### Results for sheets that contain sulfur: ionisation energy, band gap and electron affinity

The ionisation energy, band gap and electron affinity of 6 sheets that contain sulfur were computed in SIESTA at the AM05 level and are listed here. The crystal structures were relaxed beforehand with PBEsol.

| crystal | ionisation energy (eV) | band gap (eV) | electron affinity (eV) |
|---|---|---|---|
| GaSbS3 | 5.79 | 1.18 | 4.61 |
| ZrHfSe2S2 | 5.75 | 0.43 | 5.32 |
| InSbS3 | 5.93 | 1.43 | 4.50 |
| BiSbS3 | 6.11 | 1.11 | 5.00 |
| ScSbS3 | 5.93 | 1.69 | 4.24 |
| YSbS3 | 6.02 | 1.82 | 4.20 |

At 5.32 eV, the electron affinity of ZrHfSe2S2 is the largest in the set, and at 4.20 eV, that of YSbS3 is the smallest. Sorted by the band gap, the crystals stand in exactly the reverse order of their electron affinity.